### Worked example: the band gap, ionisation energy and electron affinity of films with (11-20) faces

For 16 films with (11-20) faces, the band gap, ionisation energy and electron affinity were computed with LDA. The program used was VASP 6.6.1. The table summarises the results. Before these calculations were made, the structures were relaxed with r2SCAN.

\begin{tabular}{lrrrrr}
\hline
crystal & crystal structure & film & band gap (eV) & ionisation energy (eV) & electron affinity (eV) \\
\hline
SiC(11-20) & wurtzite & 6.2 Å, H-capped & 3.270 & 5.41 & 2.1 \\
Na2PdC2(11-20) & P-3m1 & 4.5 Å & 1.299 & 3.55 & 2.2 \\
Na2PtC2(11-20) & P-3m1 & 4.5 Å & 0.753 & 3.13 & 2.4 \\
BaMgC2O6(11-20) & R-3m & 5.0 Å & 3.876 & 6.75 & 2.9 \\
MgZnTe2(11-20) & R3m & 4.4 Å & 2.528 & 5.88 & 3.4 \\
MgCdTe2(11-20) & P3m1 & 4.6 Å & 2.487 & 6.02 & 3.5 \\
TiSiC2(11-20) & P3m1 & 9.7 Å & 0.890 & 4.50 & 3.6 \\
SrGaSiH(11-20) & P3m1 & 8.3 Å & 0.458 & 4.09 & 3.6 \\
Ga2PN(11-20) & R3m & 3.5 Å & 2.288 & 5.92 & 3.6 \\
Al2GaIn2As5(11-20) & R3m & 8.3 Å & 1.110 & 5.32 & 4.2 \\
GaAlAs2(11-20) & P3m1 & 16.0 Å & 1.061 & 5.29 & 4.2 \\
Al3GaP2N2(11-20) & P3m1 & 8.7 Å & 0.917 & 5.28 & 4.4 \\
Al3InBAs5(11-20) & R3m & 7.9 Å & 0.944 & 5.33 & 4.4 \\
Hg2TeS(11-20) & R3m & 6.6 Å & 0.689 & 5.44 & 4.8 \\
B2PN(11-20) & R3m & 8.7 Å & 0.193 & 5.07 & 4.9 \\
Al4GaAsP4(11-20) & R3m & 5.8 Å & 0.401 & 5.68 & 5.3 \\
\hline
\end{tabular}

The table suggests an inverse connection between electron affinity and band gap. Crystals with a larger electron affinity usually show a smaller band gap. The trend does not hold for Ga2PN(11-20) and Na2PtC2(11-20). Although the electron affinity of Ga2PN(11-20) is larger (3.6 eV compared with 2.4 eV), its band gap of 2.288 eV is larger than the 0.753 eV of Na2PtC2(11-20). Al3InBAs5(11-20) and SrGaSiH(11-20) likewise do not follow the pattern. Of the two, Al3InBAs5(11-20) has the larger electron affinity (4.4 eV, compared with 3.6 eV for SrGaSiH(11-20)). Its band gap, however, is larger, with 0.944 eV for Al3InBAs5(11-20) and 0.458 eV for SrGaSiH(11-20). Among these crystals, the band gap is largest for BaMgC2O6(11-20) and smallest for B2PN(11-20), with values of 3.876 eV and 0.193 eV respectively. It is useful to divide the table into two groups. For the 3 crystals that contain magnesium, the mean band gap is 2.964 eV. For the other crystals it is 1.098 eV.